Crystals that contain gallium: mean nearest-neighbour distance and minimum direct gap

The values in this table are calculated mean nearest-neighbour distance and minimum direct gap for 12 crystals that contain gallium, obtained with AM05 as implemented in VASP. The column of mean atomic mass is derived from the formula alone and involves no calculation.

| crystal | structure | mean nearest-neighbour distance (Å) | mean atomic mass (u) | minimum direct gap (eV) |
|---|---|---|---|---|
| Ga2CdTe4 | I-4 | 2.67 | 108.9 | 1.1 |
| GaAlAs2 | Cm | 2.45 | 61.6 | 1.0 |
| AlGaSe3 | Cm | 2.44 | 66.7 | 1.0 |
| MgAlGaSe4 | I-4 | 2.43 | 62.4 | 2.3 |
| AlGaInP3 | P3m1 | 2.39 | 50.7 | 1.1 |
| Sc2GaInN4 | Cmmm | 2.19 | 41.3 | 0.7 |
| GaBAs2 | R3m | 2.17 | 57.6 | 0.4 |
| ScGaN2 | R-3m | 2.16 | 35.7 | 1.2 |
| Ga3P2N | Imm2 | 2.10 | 47.5 | 0.4 |
| Ga2O3 | R-3 | 1.92 | 37.5 | 3.0 |
| GaN | P6_3/mmc | 1.90 | 41.9 | 1.5 |
| AlGaO3 | Cm | 1.83 | 28.9 | 3.3 |

Crystals with a higher mean atomic mass mostly have a larger mean nearest-neighbour distance as well. The tendency does not hold for GaN and ScGaN2. Although the mean atomic mass of GaN, 41.9 u, is higher than that of ScGaN2, 35.7 u, its mean nearest-neighbour distance of 1.90 Å is smaller than the 2.16 Å of ScGaN2. At 2.67 Å, the mean nearest-neighbour distance of Ga2CdTe4 is the largest in the table. The smallest is that of AlGaO3, at 1.83 Å.